## Computed volume per atom and Debye temperature of crystals of three elements

The volume per atom and Debye temperature in the following table are calculated values. They were obtained with MEAM in LAMMPS for 8 crystals of three elements.

```
crystal           volume per atom (Å³)  elastic Debye temperature (K)
Al6CoNi2 (P-31m)                  14.2                          416.7
MnFe2Ni5 (Cmmm)                   11.4                          428.7
FeCoNi2 (Pmm2)                    11.2                          453.2
FeCo8Ni3 (P-31m)                  11.1                          468.4
Fe2CoNi2 (P4/m)                   11.4                          450.5
MnCo2Ni (Pmm2)                    11.3                          436.8
MnFe4Co3 (Cmm2)                   11.5                          427.8
MnCoNi6 (P4/mmm)                  11.1                          457.7
```

With 468.4 K, the Debye temperature of FeCo8Ni3 is the highest in this table. The Debye temperature of Al6CoNi2, 416.7 K, is the lowest. If you compare the Debye temperature and the volume per atom column, you will see that a higher Debye temperature mostly goes with a smaller volume per atom. Fe2CoNi2 and MnCo2Ni go against this tendency. The Debye temperature is 450.5 K for Fe2CoNi2 and 436.8 K for MnCo2Ni, so it is higher for Fe2CoNi2, but the volume per atom of Fe2CoNi2 is larger: 11.4 Å³ compared with 11.3 Å³.